**Crystals that contain nitrogen and their calculated bulk modulus and formation energy**

Listed below are the calculated bulk modulus and formation energy of 8 crystals that contain nitrogen. The calculations were done with PBE in the unnamed code. Unlike the other columns, the mean atomic mass does not come from the calculations but simply from the formula.

```
crystal      structure  bulk modulus (GPa)  mean atomic mass (u)  formation energy (eV/atom)
AlIn2N3             Cm                 142                  49.8                     -0.3265
Ga2InB3P3N3       P31m                 146                  35.1                     -0.3005
Al2Ga3InN6       P-4m2                 169                  38.5                     -0.6150
ScInN2            Imma                 178                  46.9                     -0.7273
GaAlN2           P-4m2                 183                  31.2                     -0.8931
Hf3CN2          I4/mmm                 253                  95.9                     -1.4855
Ti2Nb3N5          R-3m                 295                  44.4                     -1.2729
ZrTa2N3         I4/mmm                 299                  82.5                     -1.1243
```

Looking down the table, one sees that the bulk modulus mostly runs opposite to the formation energy: crystals with a higher formation energy usually have a lower bulk modulus. ZrTa2N3 is an exception to this trend: its formation energy is higher than that of Hf3CN2 (-1.1243 eV/atom against -1.4855 eV/atom), yet its bulk modulus is higher (299 GPa against 253 GPa).

At the two ends of the range in bulk modulus are ZrTa2N3, with 299 GPa, and AlIn2N3, with 142 GPa. If the table is split into the 4 crystals that contain indium and the others, the mean bulk modulus is 159 GPa for the first group and 258 GPa for the second.